## Poisson's ratio, Debye temperature, Young's modulus and volume per atom for crystals that contain palladium

This table holds calculated Poisson's ratio, Debye temperature, Young's modulus and volume per atom for 11 crystals that contain palladium. The method is PET-OMat-S, and the program is UPET 0.3.1.

| crystal | structure | Poisson's ratio | elastic Debye temperature (K) | Young's modulus (GPa) | volume per atom (Å³) |
|---|---|---|---|---|---|
| CoNiPd2Pt2 | P2_1/m | 0.3219 | 314 | 193.49 | 14.040 |
| MnNiPdPt | Pmmm | 0.2943 | 337 | 190.99 | 13.879 |
| PdIrSi2 | Pmm2 | 0.3388 | 349 | 177.64 | 14.090 |
| CrPd3Pt | Cm | 0.2848 | 307 | 168.23 | 14.914 |
| CeAl3NiPd | P6_3/mmc | 0.2498 | 412 | 160.38 | 17.267 |
| NiPdSi2 | Pmm2 | 0.3508 | 390 | 143.09 | 13.024 |
| ZrPdGe | half-Heusler | 0.3219 | 318 | 133.13 | 19.593 |
| Pd2SiGe | P2_1/c | 0.3439 | 312 | 121.48 | 15.865 |
| AuPd | P4/mmm | 0.4122 | 179 | 78.59 | 16.551 |
| Ca2AlPd2 | Fdd2 | 0.3161 | 263 | 61.79 | 22.370 |
| Hg2Pd | P4/mmm | 0.3550 | 151 | 54.01 | 23.377 |

Young's modulus ranges from 54.01 GPa for Hg2Pd to 193.49 GPa for CoNiPd2Pt2. A higher Young's modulus tends to go with a smaller volume per atom. Compare PdIrSi2 with NiPdSi2. With 177.64 GPa, PdIrSi2 has the higher Young's modulus (against 143.09 GPa), yet its volume per atom of 14.090 Å³ is larger than the 13.024 Å³ of NiPdSi2. CeAl3NiPd and Pd2SiGe are another exception. CeAl3NiPd has the higher Young's modulus (160.38 GPa against 121.48 GPa), yet its volume per atom is larger than that of Pd2SiGe (17.267 Å³ against 15.865 Å³). The 3 entries that contain platinum average 184.24 GPa in Young's modulus, against 116.26 GPa for all other entries.